**The formation energy and effective hole mass of crystals of space group P2_1/m**

In the table, 6 crystals of space group P2_1/m appear with their formation energy and effective hole mass. Each value was calculated with r2SCAN in GPAW 26.7.0.

```
crystal,formation energy (eV/atom),hole mass (mₑ)
Ag3PbP7,-0.05,0.568
Ag3SiP7,-0.06,0.547
Ag3SnP7,-0.08,0.567
KPH2,-0.35,0.767
PbSO3,-1.38,2.446
YSc2N3,-2.07,0.364
```

Knowing the effective hole mass of a crystal in this set did not tell us much about its formation energy. The effective hole mass was largest for PbSO3 and smallest for YSc2N3, with values of 2.446 mₑ and 0.364 mₑ.